# Films with (001) faces that contain oxygen and their calculated electron affinity and minimum direct gap

We used VASP with LDA to calculate the electron affinity and minimum direct gap of 10 films with (001) faces that contain oxygen, and the table summarizes what came out. The geometries used here come from earlier relaxations with PBEsol.

| crystal | crystal structure | film | electron affinity (eV) | minimum direct gap (eV) |
|---|---|---|---|---|
| LiAlO2(001) | P4_12_12 | 14.1 Å | 2.78 | 3.87 |
| HfO2(001) | rutile | 8.0 Å | 2.42 | 3.17 |
| TaAlO4(001) | – | 10 Å, O at the surface | 4.22 | 2.90 |
| Al2O3(001) | C2/m | 10.9 Å | 4.18 | 2.74 |
| TaInO4(001) | P2/c | 10.3 Å | 4.40 | 2.68 |
| Hf2SeO3(001) | – | 10 Å, Se at the surface | 4.64 | 2.32 |
| Ti3SeO5(001) | – | 14 Å, Se at the surface | 5.34 | 1.80 |
| TiO2(001) | I4_1/amd | 11.9 Å | 5.23 | 1.71 |
| SnO2(001) | Pa-3 | 10.2 Å | 7.01 | 0.69 |
| TaAlTeO3(001) | – | 10 Å, Te at the surface | 4.58 | 0.33 |

The minimum direct gap tends to run against the electron affinity, being smaller for most crystals whose electron affinity is larger. A counterexample is Ti3SeO5(001), whose electron affinity (5.34 eV) is larger than that of TaAlTeO3(001) (4.58 eV) but whose minimum direct gap (1.80 eV) is larger than the value for TaAlTeO3(001) (0.33 eV). LiAlO2(001) stands out with the largest minimum direct gap, 3.87 eV, whereas the smallest value, 0.33 eV, is found for TaAlTeO3(001).